**Calculated density and elastic constant C11 for crystals of space group R3 that contain oxygen**

The table below lists density and elastic constant C11 for 13 crystals of space group R3 that contain oxygen. These are calculated values, obtained with MACE-MPA-0+D3(BJ) using MACE.

| crystal | density (g/cm³) | C11 (GPa) |
|---|---|---|
| CsCdP3O6 | 3.73 | 37.46 |
| KLiNb2O6 | 4.30 | 123.97 |
| AlFeBi2O6 | 8.27 | 231.19 |
| LaGaIn2O6 | 6.92 | 250.47 |
| YGaIn2O6 | 6.43 | 267.21 |
| ScIn3O6 | 6.35 | 274.29 |
| HfZn2GeO6 | 7.31 | 284.85 |
| ScGaIn2O6 | 6.16 | 285.06 |
| Mg3ZnSi2Sn2O12 | 5.08 | 327.02 |
| ScGa3O6 | 5.65 | 330.12 |
| Sc3Al2Ga2InO12 | 5.07 | 346.35 |
| ScAl2GaO6 | 4.57 | 384.82 |
| Mg2SiGeO6 | 4.36 | 384.86 |

In this table there is no clear relation between the elastic constant C11 and the density. Looking at the density, the range runs from 3.73 g/cm³ for CsCdP3O6 up to 8.27 g/cm³ for AlFeBi2O6. The density increases step by step along ScGaIn2O6 6.16 g/cm³, YGaIn2O6 6.43 g/cm³, LaGaIn2O6 6.92 g/cm³, where one element goes down the group.